Below are the gap between filled and empty levels and outward shift of the neighbours of 8 point defects in crystals that contain platinum, all calculated in VASP at the PBEsol level.

| crystal | crystal structure | defect | gap between filled and empty levels (eV) | mean outward shift of neighbours (Å) |
|---|---|---|---|---|
| YPtSb | half-Heusler | Sb vacancy, cell of 23 atoms | 0.000 | 0.12 |
| NiPtF6 | R-3 | Ni vacancy, cell of 31 atoms | 0.000 | 0.07 |
| TiPtSn | half-Heusler | Ti-on-Pt antisite, cell of 24 atoms | 0.000 | 0.03 |
| PtSe2 | – | Pt-on-Se antisite, sheet, cell of 36 atoms | 1.392 | 0.01 |
| PdPtSe4 | P2_1/c | Pd-on-Pt antisite, cell of 24 atoms | 0.062 | 0.01 |
| Pt4TeSe4S3 | P3m1 | Se vacancy (site 1 of 2), cell of 35 atoms | 0.027 | −0.01 |
| PtS2 | – | Pt vacancy, sheet, cell of 35 atoms | 0.587 | −0.12 |
| PdPtS4 | – | Pt vacancy, sheet, cell of 35 atoms | 0.572 | −0.37 |

- Crystals with a larger gap between filled and empty levels mostly have a smaller outward shift of the neighbours.
- The trend fails for the Pt-on-Se antisite in PtSe2 against the Pt vacancy in PdPtS4. With the larger gap between filled and empty levels (1.392 eV against 0.572 eV), the Pt-on-Se antisite in PtSe2 has the larger outward shift of the neighbours (0.01 Å against −0.37 Å).
- The 3 crystals that contain sulfur have a mean outward shift of the neighbours of −0.17 Å, the others one of 0.05 Å.
- The outward shift of the neighbours ranges from −0.37 Å for the Pt vacancy in PdPtS4 to 0.12 Å for the Sb vacancy in YPtSb.